Listing of lattice parameter b and lattice parameter a for crystals of space group C222 that contain gold

We calculate lattice parameter b and lattice parameter a for 13 crystals of space group C222 that contain gold with PBEsol, using SIESTA 5.4.2, and list them below.

```
crystal	b (Å)	a (Å)
CoAuSn8	11.3730	6.44
NiAuSn8	11.4808	6.43
In8CdAu	11.5077	6.92
AuPtSn8	11.6060	6.49
AuPdSn8	11.6196	6.54
CuAuSn8	11.6350	6.48
In8NiAu	11.6509	6.32
In8CuAu	11.7120	6.36
In8AuPd	11.8280	6.37
In8AuSb	11.8415	6.77
In8AgAu	11.8634	6.45
AuSn8Sb	12.2156	6.65
AuBi8Sb	13.0413	6.86
```

The table shows no consistent connection between lattice parameter b and lattice parameter a.